**Results for films with (0001) faces: mean nearest-neighbour distance and surface energy**

The table below holds the mean nearest-neighbour distance and surface energy of 13 films with (0001) faces. All values were calculated with r2SCAN in VASP.

```
crystal       crystal structure    film  mean nearest-neighbour distance (Å)  surface energy (J/m²)
SiO2(0001)               P3_221  12.7 Å                               1.5923                    2.6
CrSi2(0001)              P6_222  10.5 Å                               2.3959                    2.0
Ti3Sn(0001)            P6_3/mmc   7.0 Å                               2.8685                    1.8
GaP(0001)                  R-3m  19.1 Å                               2.3016                    1.7
Cu(0001)                    hcp  22.7 Å                               2.5277                    1.6
Zr3C2(0001)                R-3c  10.7 Å                               2.2621                    1.2
ZnAg3(0001)            P6_3/mmc   9.3 Å                               2.8365                    0.9
Ag(0001)                   R-3m   7.1 Å                               2.8872                    0.9
GeO2(0001)               P3_221   9.5 Å                               1.7372                    0.8
Te(0001)                 P3_121   7.9 Å                               2.6842                    0.6
Li(0001)                   R-3m  22.3 Å                               3.0218                    0.5
In3Ag2(0001)              P-3m1  11.7 Å                               2.8883                    0.5
Na3Bi(0001)            P6_3/mmc   4.8 Å                               3.0874                    0.3
```

In the table, the highest surface energy belongs to SiO2(0001) (2.6 J/m²) and the lowest surface energy to Na3Bi(0001) (0.3 J/m²). As a tendency, crystals whose surface energy is higher have a smaller mean nearest-neighbour distance. A counterexample is Ti3Sn(0001), whose surface energy of 1.8 J/m² is higher than the 0.8 J/m² of GeO2(0001), while its mean nearest-neighbour distance, 2.8685 Å, is larger than the 1.7372 Å found for GeO2(0001).